## Computed lattice parameter a and density for a set of crystals of space group P-42m that contain gold

For 7 crystals of space group P-42m that contain gold, the lattice parameter a and density are given in the following table. The values were obtained from calculations with PBE in VASP 6.6.1.

```
crystal,a (Å),density (g/cm³)
Al5In3Au4,6.27,8.50
Al5Au4Sn3,6.35,8.34
Al5Ga3Au4,6.12,8.28
Zn3Al5Au4,6.12,8.27
Cu2AuAsTe4,6.14,6.56
Cu2AuAsSe4,5.78,6.27
Cu2AuAsS4,5.50,5.42
```

It can be seen that density and lattice parameter a mostly rise together: the crystals with a higher density usually have a larger lattice parameter a. Not all crystals follow the trend, as Al5Ga3Au4 and Cu2AuAsTe4 show. The density is higher for Al5Ga3Au4 (8.28 g/cm³ versus 6.56 g/cm³), but the lattice parameter a of Al5Ga3Au4, 6.12 Å, is smaller than that of Cu2AuAsTe4, 6.14 Å. A single element is replaced by the next one down its group in the series Cu2AuAsS4 5.50 Å, Cu2AuAsSe4 5.78 Å, Cu2AuAsTe4 6.14 Å. At each step, the lattice parameter a rises. If only the 3 crystals that contain copper are considered, a mean lattice parameter a of 5.81 Å is obtained, compared with 6.21 Å for the remaining crystals. Of all crystals in the table, Al5Au4Sn3 has the largest lattice parameter a, 6.35 Å, while Cu2AuAsS4 has the smallest lattice parameter a, 5.50 Å. Volumes calculated with PBE are usually slightly larger than measured ones, so the densities come out slightly too low.